This data set lists the density of states near the Fermi level and outward shift of the neighbours of 9 point defects in crystals that contain zinc, all calculated with PBEsol in VASP 6.6.1.

\begin{tabular}{lrrrr}
\hline
crystal & crystal structure & defect & DOS within 0.4 eV of the Fermi level (states/eV per atom) & mean outward shift of neighbours (Å) \\
\hline
ZnAl4Pd & R-3m & Zn-on-Pd antisite, cell of 24 atoms & 0.31 & 0.036 \\
ZrZn2 & cubic Laves & Zn-on-Zr antisite, cell of 24 atoms & 0.75 & 0.002 \\
ZrZn2Ga & P4/mmm & Zn-on-Ga antisite, cell of 32 atoms & 0.36 & -0.017 \\
ZnAg3 & Cu3Au type & Zn-on-Ag antisite, cell of 32 atoms & 0.28 & -0.020 \\
VZn3 & Cu3Au type & V vacancy, cell of 31 atoms & 0.59 & -0.044 \\
ZrZnNi4 & F-43m & Zr vacancy, cell of 23 atoms & 0.76 & -0.065 \\
ZnAl2Ga2Pt & R3m & Ga vacancy (4-fold site), cell of 23 atoms & 0.37 & -0.085 \\
Mn2ZnTe3 & P-3m1 & Zn-on-Te antisite (next to 6 Mn), cell of 24 atoms & 0.55 & -0.160 \\
CaZn2SbAs & P3m1 & Sb vacancy, cell of 29 atoms & 0.13 & -0.412 \\
\hline
\end{tabular}

In this table, the density of states near the Fermi level and the outward shift of the neighbours show no clear relation to each other. The mean density of states near the Fermi level is 0.62 states/eV per atom among the 3 crystals that contain zirconium and 0.37 states/eV per atom among the rest.